Using GPAW, we computed the minimum direct gap and electron affinity of 10 films with (11-20) faces at the HSE06@PBE level. The results are listed in the table. Prior to these calculations, the crystal structures were relaxed with PBE.

| crystal | crystal structure | film | minimum direct gap (eV) | electron affinity (eV) |
|---|---|---|---|---|
| GaAs(11-20) | wurtzite | 10.1 Å | 1.689 | 3.77 |
| AlGa2P3(11-20) | P3m1 | 7.8 Å | 2.338 | 3.94 |
| LaAgO2(11-20) | R-3m | 7.7 Å | 4.004 | 1.61 |
| RbKGeF6(11-20) | P3m1 | 8.8 Å | 7.531 | 2.31 |
| Ga2S3(11-20) | R-3c | 6.2 Å | 2.140 | 4.73 |
| AlGaSbAs(11-20) | R3m | 10.6 Å | 1.377 | 4.06 |
| ZnS(11-20) | P6_3mc | 9.6 Å | 3.595 | 3.37 |
| B2PN(11-20) | P3m1 | 8.7 Å | 1.769 | 3.37 |
| SiGe(11-20) | P3m1 | 5.9 Å, H-capped | 2.106 | 3.03 |
| NaYO2(11-20) | R-3m | 6.8 Å | 4.035 | 1.44 |

For the majority of entries, a crystal whose electron affinity is larger than that of another has a smaller minimum direct gap. For Ga2S3(11-20) and GaAs(11-20) the trend is reversed: Ga2S3(11-20) has the larger electron affinity of the two (4.73 eV against 3.77 eV), while its minimum direct gap is larger (2.140 eV against 1.689 eV). The largest electron affinity in the table belongs to Ga2S3(11-20) (4.73 eV) and the smallest electron affinity to NaYO2(11-20) (1.44 eV). A mean electron affinity of 4.12 eV is found for the 4 crystals that contain gallium, and one of 2.52 eV for all others.